## Table of degree of spin polarisation near the Fermi level and maximum atomic spin moment for crystals that contain palladium

Each row gives the calculated degree of spin polarisation near the Fermi level and maximum atomic spin moment for one of 11 crystals that contain palladium. The calculations used LDA, run in GPAW.

| crystal | degree of spin polarisation (%) | max. spin moment of an atom (μB) |
|---|---|---|
| Mn2AuPd (Heusler) | 54.05 | 3.604 |
| Mn2FePd3 (Cmmm) | 20.33 | 3.248 |
| MnPdGe (P-62m) | 33.72 | 3.078 |
| MnFeCo3Pd3 (Pmmm) | 2.87 | 2.849 |
| FePd (P4/mmm) | 53.27 | 2.731 |
| CoPd (NiAs type) | 72.40 | 1.844 |
| CoPd (Pmma) | 76.04 | 1.829 |
| CoPd (P-3m1) | 49.08 | 1.774 |
| Co2Pd (CdI2 type) | 56.57 | 1.727 |
| Ni2Pd (CdI2 type) | 74.97 | 0.724 |
| Ni3Pd (Pmm2) | 80.36 | 0.718 |

- A larger maximum atomic spin moment generally goes with a lower degree of spin polarisation near the Fermi level.
- Mn2AuPd and MnFeCo3Pd3 depart from this. Mn2AuPd has the larger maximum atomic spin moment (3.604 μB against 2.849 μB), yet its degree of spin polarisation near the Fermi level is higher (54.05 % against 2.87 %).
- At the two ends of the range in degree of spin polarisation near the Fermi level stand Ni3Pd, with 80.36 %, and MnFeCo3Pd3, with 2.87 %.